**Values of maximum gap near the Fermi level, distance to the site's neighbours and change in volume per atom for point defects in crystals that contain zinc**

With PBEsol in the unnamed code, the maximum gap near the Fermi level, distance to the site's neighbours and change in volume per atom were calculated for 7 point defects in crystals that contain zinc, and the table collects the results.

| crystal | crystal structure | defect | max. gap near the Fermi level (eV) | mean distance to neighbours (Å) | change in volume (%) |
|---|---|---|---|---|---|
| Zn2SiO4 | I-42d | B-doped, cell of 42 atoms | 2.572 | 1.5152 | -2.8 |
| MgZn2O3 | P3m1 | Li-doped, cell of 48 atoms | 1.395 | 1.9858 | -0.7 |
| Mg2ZnCdO4 | P3m1 | N-doped, cell of 32 atoms | 0.923 | 2.0026 | -0.4 |
| ZnSnP2 | I-42d | Be-doped, cell of 32 atoms | 0.957 | 2.1969 | -3.5 |
| MgZnSe2 | Cm | Al-doped, +0.8% biaxial strain in the (10-10) plane, cell of 32 atoms | 1.487 | 2.4619 | 0.8 |
| Cu2ZnSnS4 | I-4 | Lu-doped, cell of 32 atoms | 0.284 | 2.5217 | 0.4 |
| ZnSiP2 | I-42d | Sb-doped, cell of 32 atoms | 0.825 | 2.5457 | 2.5 |

Where the maximum gap near the Fermi level is larger, the distance to the site's neighbours is mostly smaller. An exception is Al-doped MgZnSe2: its maximum gap near the Fermi level is larger than that of N-doped Mg2ZnCdO4 (1.487 eV against 0.923 eV), yet its distance to the site's neighbours is larger (2.4619 Å against 2.0026 Å). Averaged over the 3 crystals that contain oxygen, the maximum gap near the Fermi level is 1.630 eV, against 0.888 eV for the rest. At the extremes of maximum gap near the Fermi level stand B-doped Zn2SiO4 with 2.572 eV and Lu-doped Cu2ZnSnS4 with 0.284 eV.